Summary of ionisation energy, band gap, mean nearest-neighbour distance and electron affinity in single layers that contain selenium

Here we give calculated ionisation energy, band gap, mean nearest-neighbour distance and electron affinity for 13 single layers that contain selenium. All values come from PBE runs in GPAW.

```
crystal      ionisation energy (eV)  band gap (eV)  mean nearest-neighbour distance (Å)  electron affinity (eV)
Zr2Hf2Se5S3                     5.8          0.668                                 2.61                     5.1
Ge4Se3S                         4.6          1.204                                 2.49                     3.4
Ge4TeSe2S                       4.5          1.111                                 2.53                     3.4
ZrHfSeS3                        6.1          0.883                                 2.58                     5.3
Ga7InSe5S3                      5.9          1.773                                 2.45                     4.2
As4Se5S                         5.6          1.814                                 2.39                     3.7
Pt2SnSe6                        5.5          1.047                                 2.55                     4.4
ZrHf2TeSe5                      5.1          0.163                                 2.70                     5.0
Ge6Sn2Se5S3                     4.7          1.069                                 2.53                     3.7
MnSb2Te2Se2                     4.9          0.427                                 2.83                     4.5
Zr2TeSeS2                       5.0          0.000                                 2.64                     5.0
ZrSn3Se8                        6.0          0.256                                 2.73                     5.8
VReSe4                          5.2          1.013                                 2.49                     4.1
```

Across the table, band gap and mean nearest-neighbour distance mostly move in opposite directions, a larger band gap usually meaning a smaller mean nearest-neighbour distance. Compare MnSb2Te2Se2 and Zr2TeSeS2: MnSb2Te2Se2 has the larger band gap, 0.427 eV against 0.000 eV, yet its mean nearest-neighbour distance of 2.83 Å is larger than the 2.64 Å found for Zr2TeSeS2. Of all entries, MnSb2Te2Se2 has the largest mean nearest-neighbour distance, at 2.83 Å, and As4Se5S the smallest, at 2.39 Å.